This table holds calculated values for 11 crystals that contain ruthenium. It gives their density and volume per atom. PBE+D3(BJ) in VASP was used.

```
crystal,structure,density (g/cm³),volume per atom (Å³)
RuSi,CsCl type,8.72,12.3
LaRu2,cubic Laves,10.20,18.5
TaRu,CsCl type,15.04,15.6
RuS2,CdI2 type,5.70,16.1
TaRu,P4/mmm,15.03,15.6
LaRuSi3,I4mm,6.12,17.6
TiRu,CsCl type,8.75,14.1
ScRu3,Cu3Au type,9.83,14.7
LaRuAsO,P4/nmm,7.74,17.7
AlRu,CsCl type,8.09,13.1
RuP,Pnma,8.35,13.1
```

The volume per atom and the density show no clear relation in this table. Density equals mean atomic mass over volume per atom. If the mass is in u and the volume in Å³, the ratio times 1.6605 gives g/cm³. The volume per atom ranges from 12.3 Å³ for RuSi to 18.5 Å³ for LaRu2.